Defect formation energy, maximum shift of a host atom and outward shift of the neighbours for a set of point defects in crystals that contain magnesium

Below are defect formation energy, maximum shift of a host atom and outward shift of the neighbours of 9 point defects in crystals that contain magnesium. They come from PET-MAD-S 1.6 calculations run in UPET 0.3.1.

| crystal | crystal structure | defect | defect formation energy (eV) | max. shift of a host atom (Å) | mean outward shift of neighbours (Å) |
|---|---|---|---|---|---|
| MgAl2Ir | Heusler | Ir vacancy, cell of 31 atoms | 1.392 | 2.469 | -0.082 |
| MgGa3 | P6_3/mmc | Mg-on-Ga antisite, cell of 24 atoms | -0.512 | 0.522 | 0.042 |
| Mg14AgSb | P-6m2 | Mg vacancy (next to 2 Ag and 10 Mg), cell of 31 atoms | 0.760 | 0.425 | -0.071 |
| BaLaMg4 | F-43m | La vacancy, cell of 23 atoms | 1.277 | 0.163 | 0.053 |
| Mg14AlBi | P-6m2 | Mg vacancy (next to 1 Al, 1 Bi and 10 Mg), cell of 31 atoms | 0.753 | 0.134 | -0.026 |
| La2Mg17 | P6_3/mmc | Mg-on-La antisite (18-fold site), cell of 38 atoms | 1.888 | 0.116 | 0.006 |
| LiMg3Ag4 | Im-3m | Mg vacancy, cell of 31 atoms | 1.574 | 0.098 | -0.097 |
| Mg2Pb | CdI2 type | Mg-on-Pb antisite, cell of 27 atoms | -0.038 | 0.086 | -0.047 |
| MgSc | CsCl type | Sc-on-Mg antisite, cell of 32 atoms | 0.634 | 0.058 | 0.023 |

Knowing the maximum shift of a host atom of a crystal here says little about its defect formation energy. The Ir vacancy in MgAl2Ir has the largest maximum shift of a host atom in the table, at 2.469 Å. The Sc-on-Mg antisite in MgSc has the smallest, at 0.058 Å.

Each defect is neutral. Its energy is given for atoms exchanged with the pure elements.